We calculated the band gap and lattice parameter a of 6 crystals of space group Imm2 that contain phosphorus. The method was r2SCAN+rVV10, and the program was the unnamed code. The calculations do not give the mean atomic mass. We obtain it from the formula.

| crystal | band gap (eV) | a (Å) | mean atomic mass (u) |
|---|---|---|---|
| Al4GaP5 | 1.849 | 3.86 | 33 |
| Al3As2P | 1.732 | 3.96 | 44 |
| Al3SbAsP | 1.360 | 4.07 | 51 |
| Ga3As2P | 1.449 | 3.94 | 65 |
| Ga3SbAsP | 0.710 | 4.05 | 73 |
| In3As2P | 0.413 | 4.26 | 88 |

The lattice parameter a is largest for In3As2P (4.26 Å) and smallest for Al4GaP5 (3.86 Å). In most cases, a crystal with a larger lattice parameter a has a smaller band gap. This is a tendency, not a law. Among the departures from this tendency is Al3As2P. Its lattice parameter a of 3.96 Å exceeds the 3.94 Å of Ga3As2P, whereas its band gap (1.732 eV) is larger than the 1.449 eV found for Ga3As2P. Group the crystals that contain gallium. There are 3 of them, with a mean lattice parameter a of 3.95 Å. The others average 4.10 Å.